**Calculated mean nearest-neighbour distance and product of resistivity and mean free path of crystals with the bcc structure**

The following entries cover 15 crystals with the bcc structure. Their mean nearest-neighbour distance and product of resistivity and mean free path are calculated values, obtained with PBEsol in the unnamed plane-wave code.

\begin{tabular}{lrr}
\hline
crystal & mean nearest-neighbour distance (Å) & resistivity × mean free path (×10⁻¹⁶ Ω m²) \\
\hline
Re & 2.672 & 3.518 \\
V & 2.563 & 3.374 \\
Ba & 4.228 & 22.554 \\
Ta & 2.841 & 4.130 \\
Hf & 3.022 & 5.293 \\
Lu & 3.309 & 7.578 \\
Sn & 3.233 & 5.677 \\
Y & 3.441 & 8.042 \\
Na & 3.612 & 14.006 \\
Ti & 2.780 & 4.589 \\
Ca & 3.743 & 15.212 \\
Rb & 4.819 & 24.902 \\
Ag & 2.792 & 8.128 \\
Li & 2.975 & 9.442 \\
Rh & 2.623 & 3.773 \\
\hline
\end{tabular}

At one end of the range stands Rb, with a mean nearest-neighbour distance of 4.819 Å. At the other stands V, with 2.563 Å. A larger product of resistivity and mean free path generally goes with a larger mean nearest-neighbour distance in this table, with some exceptions. One exception is Ag: its product of resistivity and mean free path of 8.128 ×10⁻¹⁶ Ω m² is larger than the 5.293 ×10⁻¹⁶ Ω m² of Hf, but its mean nearest-neighbour distance, 2.792 Å, is smaller than that of Hf, 3.022 Å.